# Elastic constant C44, minimum optical phonon frequency, elastic constant C13 and elastic constant C11 for a set of crystals of space group R3m that contain copper

The table below lists the elastic constant C44, minimum optical phonon frequency, elastic constant C13 and elastic constant C11 of 20 crystals of space group R3m that contain copper, as calculated with PET-OMat-S in UPET.

```
crystal,C44 (GPa),min. optical phonon at Γ (cm⁻¹),C13 (GPa),C11 (GPa)
CuPtSeO,54,114.23,101.61,124.82
CoCu3N,8,99.60,121.51,151.43
CoCuTeSe,19,73.47,70.68,121.35
Al2Cu2Ag,30,64.30,66.03,144.87
Al2Cu2Pt,46,62.62,89.69,170.56
AlCu2Ir,33,58.99,113.38,281.98
Al2Ni2Cu3,54,58.93,88.50,200.60
Co2Cu2Pt,60,58.67,100.25,324.01
MnCuTeSe,22,57.94,46.01,103.39
CoCuAg2,28,53.45,74.28,188.12
Al2CuAg2,33,51.53,66.68,138.70
ZnCuTeS,17,50.59,37.23,72.67
Ni4CuAgSn2,13,39.19,96.58,201.76
CuAgPdSn,6,37.07,69.69,146.07
InCu2BiSb2,11,34.42,43.90,76.00
Cu5SeS4,13,34.13,69.08,93.60
Cu5Se2S3,12,29.34,65.79,92.37
CuHgTeS,15,24.29,39.68,60.58
CuAgBr2,6,24.27,28.91,41.70
CuAuI2,10,19.42,28.48,46.81
```

On the whole, crystals with a higher minimum optical phonon frequency also have a higher elastic constant C13. One exception is Al2Cu2Ag. Its minimum optical phonon frequency of 64.30 cm⁻¹ exceeds the 39.19 cm⁻¹ of Ni4CuAgSn2, while its elastic constant C13, at 66.03 GPa, is lower than that of Ni4CuAgSn2, at 96.58 GPa. A further exception should be recorded. Of CoCuTeSe and Co2Cu2Pt, it is CoCuTeSe that has the higher minimum optical phonon frequency (73.47 cm⁻¹, compared with 58.67 cm⁻¹ for Co2Cu2Pt). Nevertheless, its elastic constant C13 is lower, with 70.68 GPa for CoCuTeSe and 100.25 GPa for Co2Cu2Pt. Although the minimum optical phonon frequency of AlCu2Ir, 58.99 cm⁻¹, is close to that of MnCuTeSe, 57.94 cm⁻¹, their elastic constants C13 differ clearly: 113.38 GPa against 46.01 GPa. These calculations say nothing about whether all of the crystals can be made. Some are purely hypothetical and exist only on paper.